# Band gap and mean nearest-neighbour distance computed for crystals that contain carbon

We used the unnamed code with r2SCAN+D3(BJ) to calculate the band gap and mean nearest-neighbour distance of 15 crystals that contain carbon, and the table summarizes what came out.

| crystal | structure | band gap (eV) | mean nearest-neighbour distance (Å) |
|---|---|---|---|
| H4CSN2 | P-42_1m | 4.008 | 1.14 |
| H8C16O3 | P2_12_12_1 | 3.091 | 1.20 |
| LiH3CS3 | Pna2_1 | 2.722 | 1.50 |
| C4S3F4 | P-1 | 2.403 | 1.49 |
| CuC2N3 | Cmcm | 2.352 | 1.29 |
| C11F7 | C2/m | 2.346 | 1.32 |
| H2C9S2Br2N2 | P-1 | 1.412 | 1.39 |
| H5C9Cl | P-1 | 1.248 | 1.21 |
| TaBiC2 | P6_3mc | 0.987 | 2.12 |
| Hf3CN2 | P-3m1 | 0.000 | 2.26 |
| HfNbCN | P2/m | 0.000 | 2.24 |
| KC3 | I4/mcm | 0.000 | 2.02 |
| TiV2C2 | R-3m | 0.000 | 2.03 |
| Nb5CN4 | R-3m | 0.000 | 2.19 |
| YRh3C | Pm-3m | 0.000 | 2.24 |

On the whole, crystals with a larger band gap tend to have a smaller mean nearest-neighbour distance, although the trend is not without exceptions. LiH3CS3 and H5C9Cl run against this tendency. Although the band gap of LiH3CS3 is larger, 2.722 eV as against 1.248 eV, its mean nearest-neighbour distance (1.50 Å) is larger than that of H5C9Cl (1.21 Å). For the 4 crystals that contain sulfur, the mean band gap comes to 2.636 eV, and for the rest it comes to 0.911 eV.